Calculations with r2SCAN in the unnamed plane-wave code supply the gap between filled and empty levels, maximum atomic spin moment and distance to the site's neighbours of 10 point defects in crystals that contain scandium, and these values make up the table below.

| crystal | crystal structure | defect | gap between filled and empty levels (eV) | max. spin moment of an atom (μB) | mean distance to neighbours (Å) |
|---|---|---|---|---|---|
| Y2Sc4O9 | R3 | 5.56% N | 1.603 | 0.67 | 2.3579 |
| Sc2Ge2O7 | C2/m | In-doped, cell of 33 atoms | 1.173 | 0.58 | 2.0102 |
| ScInN2 | Pmn2_1 | C-doped, cell of 32 atoms | 0.978 | 0.51 | 2.2018 |
| ScVO4 | I4_1/a | In-doped, cell of 24 atoms | 0.850 | 0.65 | 2.0785 |
| Sc2O3 | R-3c | 3.57% Pb | 0.567 | 0.15 | 2.3263 |
| ScTaO4 | P2/c | 12.5% Ir | 0.472 | 0.93 | 1.9739 |
| ScAl2InO6 | R3 | Zn-doped, cell of 40 atoms | 0.000 | 0.12 | 2.0587 |
| ScAl2GaN4 | Pm | Cd-doped, cell of 32 atoms | 0.000 | 0.15 | 2.1795 |
| ScAlIn2N4 | P-42m | Hg-doped, cell of 32 atoms | 0.000 | 0.14 | 2.2984 |
| Sc2AlGaO6 | R3 | Zn-doped, cell of 40 atoms | 0.000 | 0.12 | 2.0751 |

On the whole, crystals with a larger maximum atomic spin moment also have a larger gap between filled and empty levels. Consider, as a counterexample, ScTaO4 with 12.5% Ir and In-doped Sc2Ge2O7. The maximum atomic spin moment is 0.93 μB for ScTaO4 with 12.5% Ir and 0.58 μB for In-doped Sc2Ge2O7, whereas the gap between filled and empty levels is 0.472 eV and 1.173 eV, so the gap between filled and empty levels of ScTaO4 with 12.5% Ir is smaller despite its larger maximum atomic spin moment. The mean gap between filled and empty levels is 0.000 eV among the 4 crystals that contain aluminium and 0.941 eV among the rest.